Calculations with r2SCAN in the unnamed plane-wave code gave the Fermi velocity and maximum zone-centre phonon frequency without LO shift listed here for 11 crystals that contain nickel.

```json
[
  {"crystal": "CoNiSe2 (R-3m)", "mean Fermi velocity (×10⁵ m/s)": 2.26, "max. phonon at Γ, no LO shift (cm⁻¹)": 329.69},
  {"crystal": "TiNi (P2_1/m)", "mean Fermi velocity (×10⁵ m/s)": 2.65, "max. phonon at Γ, no LO shift (cm⁻¹)": 256.33},
  {"crystal": "NbAl2Ni (Heusler)", "mean Fermi velocity (×10⁵ m/s)": 2.96, "max. phonon at Γ, no LO shift (cm⁻¹)": 329.42},
  {"crystal": "NiCuRu2 (P3m1)", "mean Fermi velocity (×10⁵ m/s)": 3.26, "max. phonon at Γ, no LO shift (cm⁻¹)": 279.55},
  {"crystal": "NbNiSi (half-Heusler)", "mean Fermi velocity (×10⁵ m/s)": 3.27, "max. phonon at Γ, no LO shift (cm⁻¹)": 302.25},
  {"crystal": "ZnNi (CsCl type)", "mean Fermi velocity (×10⁵ m/s)": 4.78, "max. phonon at Γ, no LO shift (cm⁻¹)": 249.64},
  {"crystal": "Fe2NiSn (F-43m)", "mean Fermi velocity (×10⁵ m/s)": 5.37, "max. phonon at Γ, no LO shift (cm⁻¹)": 246.27},
  {"crystal": "Zn2NiCu (Pmmm)", "mean Fermi velocity (×10⁵ m/s)": 6.98, "max. phonon at Γ, no LO shift (cm⁻¹)": 245.13},
  {"crystal": "AlGaNi2 (Heusler)", "mean Fermi velocity (×10⁵ m/s)": 7.42, "max. phonon at Γ, no LO shift (cm⁻¹)": 314.40},
  {"crystal": "NiCuAgSn (F-43m)", "mean Fermi velocity (×10⁵ m/s)": 8.86, "max. phonon at Γ, no LO shift (cm⁻¹)": 183.51},
  {"crystal": "NiSn2 (P-3m1)", "mean Fermi velocity (×10⁵ m/s)": 9.62, "max. phonon at Γ, no LO shift (cm⁻¹)": 197.48}
]
```

Crystals with a higher maximum zone-centre phonon frequency without LO shift mostly have a lower Fermi velocity. AlGaNi2 and TiNi go against this tendency. The maximum zone-centre phonon frequency without LO shift of AlGaNi2 is higher (314.40 cm⁻¹ against 256.33 cm⁻¹), yet its Fermi velocity is higher: 7.42 ×10⁵ m/s against 2.65 ×10⁵ m/s.